# Values of formation energy and minimum direct gap for crystals of four elements

Each row holds one of 20 crystals of four elements. The columns give formation energy and minimum direct gap. The values come from calculations with r2SCAN+rVV10 in the unnamed plane-wave code.

```
crystal              formation energy (eV/atom)  minimum direct gap (eV)
ZrHfTi2O8 (Pmmm)                          -3.51                     2.31
La4TeSO4 (Cmmm)                           -3.38                     2.85
Zr2TiGeO8 (I-4)                           -3.24                     3.95
ZrHfSi2O8 (Pmmm)                          -3.03                     2.43
Ba2TaAsO6 (Fm-3m)                         -2.75                     2.55
Ba2TiPbO6 (Fm-3m)                         -2.74                     2.09
HfTiPb2O6 (Pmm2)                          -2.70                     2.73
Li2MgNb2O7 (I4/mmm)                       -2.65                     2.56
LaGaIn2O6 (R3)                            -2.39                     2.80
MgZnSn2O6 (R3)                            -2.09                     2.83
LaGaBi2O6 (R3)                            -2.04                     2.96
ScIn2Cu3O6 (C2/m)                         -1.76                     1.41
LiWBiO6 (Imma)                            -1.67                     2.02
MgZn2Ge3O6 (P3m1)                         -1.35                     0.68
Zn4CdSe2S3 (R3m)                          -0.89                     1.82
Sc2Ge2Te4Se (Cm)                          -0.84                     1.16
Al4TeSe2S (P3m1)                          -0.74                     1.90
PtSn2Se3S3 (Cm)                           -0.51                     1.45
In2Bi2Te3S3 (Pm)                          -0.44                     0.85
Ge4TeSeS2 (Pm)                            -0.20                     1.04
```

In most pairs of crystals, the one with the higher formation energy has the smaller minimum direct gap. Compare LaGaBi2O6 with ZrHfTi2O8. The formation energy of LaGaBi2O6 is higher: -2.04 eV/atom against -3.51 eV/atom. The minimum direct gap of LaGaBi2O6 is larger: 2.96 eV against 2.31 eV. At 3.95 eV, Zr2TiGeO8 has the largest minimum direct gap in the table. At the other end stands MgZn2Ge3O6, with 0.68 eV.